The following table covers 10 films with (010) faces. The surface energy and mean nearest-neighbour distance given there were calculated in SevenNet with SevenNet-l3i5.

| crystal | crystal structure | film | surface energy (J/m²) | mean nearest-neighbour distance (Å) |
|---|---|---|---|---|
| TiSi(010) | Cmmm | 6.3 Å | 1.17 | 2.637 |
| Al6FeMo(010) | C2/m | 5.5 Å | 1.47 | 2.585 |
| FeSb2(010) | Pnnm | 12.9 Å | 0.71 | 2.546 |
| NiSb2(010) | Pnnm | 15.9 Å | 0.63 | 2.541 |
| W2Si3Ge(010) | Amm2 | 9.2 Å | 1.62 | 2.540 |
| WP2(010) | Cmc2_1 | 5.6 Å | 0.61 | 2.316 |
| CoNiSiGe(010) | Pmc2_1 | 17.2 Å | 1.76 | 2.300 |
| FeAsS(010) | P2_1/c | 8.4 Å | 1.02 | 2.233 |
| Mg2ZnO3(010) | C2/m | 9.1 Å | 1.72 | 2.059 |
| GeSnO4(010) | P2_12_12 | 7.7 Å | 1.09 | 1.870 |

In this table, the surface energy and the mean nearest-neighbour distance do not appear to be related in any clear way. Of the crystals in the table, 3 contain silicon. Their mean surface energy is 1.52 J/m², while that of the others is 1.04 J/m². The surface energy ranges from 0.61 J/m² for WP2(010) to 1.76 J/m² for CoNiSiGe(010).